Crystals that contain sulfur: minimum direct gaps

The minimum direct gaps given here for 8 crystals that contain sulfur are calculated values (PBEsol, GPAW). The calculations used crystal structures that had been relaxed with r2SCAN+D3(BJ). Values of the mean atomic mass were obtained from the formula, not from the calculations.

| crystal | structure | mean atomic mass (u) | minimum direct gap (eV) |
|---|---|---|---|
| GaInS2 | R3m | 62.17 | 0.949 |
| Mo3TeSeS4 | Cm | 69.18 | 1.414 |
| HfS2 | CdI2 type | 80.87 | 1.745 |
| Hf3SeS5 | R3 | 86.08 | 1.378 |
| ZrHf2Se4S2 | Cm | 92.02 | 0.688 |
| HfSeS | C2/m | 96.51 | 0.519 |
| HfSeS | Cm | 96.51 | 0.876 |
| Pt2SnSe4S2 | C2 | 98.76 | 0.717 |

The largest minimum direct gap in the table is found for HfS2, with 1.745 eV. The smallest minimum direct gap is that of HfSeS (C2/m), with 0.519 eV. A larger minimum direct gap is mostly accompanied by a lower mean atomic mass in this table. An exception is HfS2: its minimum direct gap is larger than that of GaInS2 (1.745 eV against 0.949 eV), yet its mean atomic mass is higher (80.87 u against 62.17 u).